## Table of crystals of space group Imm2 that contain antimony with their computed band gaps

What you see in the table are the band gaps of 10 crystals of space group Imm2 that contain antimony, calculated with r2SCAN+D3(BJ) using VASP. These calculations use structures that were relaxed with a different method, r2SCAN. Unlike the other columns, the mean atomic mass is fixed by the formula alone.

| crystal | band gap (eV) | mean atomic mass (u) |
|---|---|---|
| InAu2Sb3 | 0.000 | 146 |
| GaIn2SbAs2 | 0.158 | 95 |
| AlIn2Sb2As | 0.418 | 96 |
| Ga3SbAs2 | 0.485 | 80 |
| Ga3Sb2P | 0.506 | 81 |
| Al2GaSb2As | 0.818 | 74 |
| Al2InSbAs2 | 0.887 | 73 |
| Al3Sb2P | 1.160 | 59 |
| Al2InSb3 | 1.266 | 89 |
| Al3SbAs2 | 1.361 | 59 |

As a rough pattern, crystals with a higher mean atomic mass tend to have a smaller band gap, though not every pair follows it. Not every pair fits. For Al2InSb3 the mean atomic mass is 89 u and for Al2GaSb2As it is 74 u, so Al2InSb3 is ahead there. Its band gap, however, is larger: 1.266 eV for Al2InSb3, 0.818 eV for Al2GaSb2As. Group the crystals into those that contain aluminium, 6 of them, and the others. The mean band gap is 0.985 eV for the first group and 0.287 eV for the second.

Calculations like these do not tell us whether all of these crystals can be made, and some exist only on paper.